The table below covers 19 crystals of space group Imm2 that contain nitrogen. The density and lattice parameter a in it were calculated with PET-MAD-S 1.6+D3(BJ), using UPET 0.3.1. You get the mean atomic mass straight from the formula, so it isn't a calculated result.

| crystal | density (g/cm³) | mean atomic mass (u) | a (Å) |
|---|---|---|---|
| TaNbN2 | 11.7 | 75 | 2.88 |
| LuScInN3 | 8.5 | 63 | 3.27 |
| ScGaInN3 | 6.8 | 45 | 3.12 |
| YSc2In2N5 | 6.4 | 48 | 3.27 |
| YScInN3 | 6.3 | 48 | 3.30 |
| AlIn2N3 | 6.1 | 50 | 3.34 |
| ScAlInN3 | 6.0 | 38 | 3.08 |
| In3AsPN | 5.8 | 77 | 3.98 |
| YSc2Ga2N5 | 5.7 | 39 | 3.14 |
| Y2Sc3Ga2N7 | 5.6 | 39 | 3.18 |
| ScAlGaN3 | 5.3 | 31 | 2.98 |
| AlGa2N3 | 5.3 | 35 | 3.14 |
| In7P6N | 5.0 | 72 | 4.05 |
| AgNO2 | 4.9 | 38 | 3.15 |
| Y2Sc3Al2N7 | 4.8 | 33 | 3.13 |
| YSc2Al2N5 | 4.7 | 30 | 3.08 |
| InB7N8 | 3.0 | 19 | 2.61 |
| AlBN2 | 2.8 | 16 | 2.67 |
| AlB7N8 | 2.3 | 13 | 2.57 |

Among these crystals, In7P6N has the largest lattice parameter a, 4.05 Å, while AlB7N8 has the smallest, 2.57 Å. Now compare mean atomic mass with lattice parameter a: crystals with a higher mean atomic mass mostly have a larger lattice parameter a too. Not every crystal fits, though. TaNbN2 has a mean atomic mass of 75 u against 38 u for AgNO2, but its lattice parameter a, at 2.88 Å, is smaller than the 3.15 Å of AgNO2.